For 13 crystals of space group P-4m2, the minimum direct gaps were calculated with HSE06@PBE. The calculations were run in GPAW 26.7.0, and the results are collected in the table. Prior to these calculations, the structures were relaxed with PBE. Mean atomic masses are taken from the formulas and are not results of the calculations.

| crystal | minimum direct gap (eV) | mean atomic mass (u) |
|---|---|---|
| Hf3SnO8 | 4.0 | 65.18 |
| Si3Ge4Sn | 0.9 | 61.69 |
| CdZnS2 | 2.3 | 60.48 |
| GaBAs2 | 1.4 | 57.59 |
| Be2TeSe | 2.6 | 56.15 |
| YTaO4 | 4.7 | 55.64 |
| ZrHfO4 | 6.3 | 55.62 |
| Ba2Zr2N3F3 | 3.2 | 55.61 |
| HfSn3O8 | 2.7 | 55.22 |
| YGaP2 | 1.4 | 55.14 |
| Si3Sn | 1.0 | 50.74 |
| Zr3GeO8 | 2.2 | 39.52 |
| Al2Ga3InN6 | 2.5 | 38.50 |

The minimum direct gap of ZrHfO4, 6.3 eV, is the largest value in the table. At the other end, 0.9 eV is obtained for Si3Ge4Sn. The mean atomic mass cannot be told from the minimum direct gap here, since no clear relation between the two is found.